This table gathers calculated values of the lattice thermal conductivity at 300 K and longitudinal speed of sound for 11 crystals of three elements. All of them come from PET-MAD-S 1.6 calculations run in UPET.

| crystal | structure | lattice thermal conductivity at 300 K (W/(m K)) | longitudinal speed of sound (km/s) |
|---|---|---|---|
| Zn5Cd2Se7 | R3m | 6 | 4.035 |
| Sc2InN3 | Immm | 15 | 7.924 |
| MgZn4Te5 | I-4m2 | 18 | 3.738 |
| AgBO2 | I-42d | 7 | 6.806 |
| Al4Sb3As | Amm2 | 31 | 4.763 |
| Al3AsP2 | Imm2 | 53 | 6.908 |
| AlInBi2 | R3m | 10 | 3.230 |
| ScGaN2 | P3m1 | 49 | 7.161 |
| Ba3SeS2 | P-3m1 | 4 | 4.176 |
| BaCd2As2 | P-3m1 | 3 | 3.716 |
| GaB3P4 | P-43m | 106 | 9.163 |

The two properties tend to move together: where the longitudinal speed of sound is higher, the lattice thermal conductivity at 300 K is usually higher too. One exception is AgBO2 compared with MgZn4Te5. Although the longitudinal speed of sound of AgBO2 is higher, at 6.806 km/s against 3.738 km/s, its lattice thermal conductivity at 300 K of 7 W/(m K) is lower than the 18 W/(m K) of MgZn4Te5.